Calculations with PBE, carried out in VASP, give the formation energy, density and mean nearest-neighbour distance of the 13 crystals that contain oxygen listed below. The mean atomic mass follows from the chemical formula alone and is not a result of the calculations.

```
crystal             formation energy (eV/atom)  mean atomic mass (u)  density (g/cm³)  mean nearest-neighbour distance (Å)
MgHg2O3 (Cmc2_1)                       −0.9861                 78.91            8.108                                2.089
NbW2O8 (Cmmm)                          −2.2530                 53.51            7.496                                1.948
HfNbO4 (Cmmm)                          −2.9859                 55.90            7.488                                2.065
CaFe2PbO6 (P4/mmm)                     −1.5404                 45.50            6.683                                2.064
Zn2CdO3 (Cmc2_1)                       −1.2823                 48.53            5.843                                2.034
Zn2CdO3 (P6_3mc)                       −1.2538                 48.53            5.819                                2.026
GaAgO2 (Cmmm)                          −1.0950                 52.40            5.706                                2.000
BeAg4O6 (R-3m)                         −0.4210                 48.77            5.485                                1.977
TaVO5 (Pmc2_1)                         −2.5045                 44.56            4.585                                1.791
Y3ScO6 (P-3m1)                         −3.3934                 40.77            4.550                                2.211
Sc2AlFeO6 (R-3)                        −2.7237                 26.87            4.156                                1.966
Sn3CO8 (P3m1)                          −0.9579                 41.34            2.956                                1.689
RbLiSO4 (P6_3)                         −1.9232                 26.92            2.849                                1.776
```

With 8.108 g/cm³, MgHg2O3 shows the highest density of the set, whereas RbLiSO4, at 2.849 g/cm³, shows the lowest density. On the whole, a higher mean atomic mass goes with a higher density in this table. Compared with CaFe2PbO6, GaAgO2 has the higher mean atomic mass (52.40 u against 45.50 u). Even so, its density is lower: 5.706 g/cm³ against 6.683 g/cm³. Since density is mean atomic mass divided by volume per atom, heavier atoms can be offset by a larger volume. This is what happens for GaAgO2, whose volume per atom is 15.2 Å³ against 11.3 Å³ for CaFe2PbO6, which makes GaAgO2 the less dense crystal.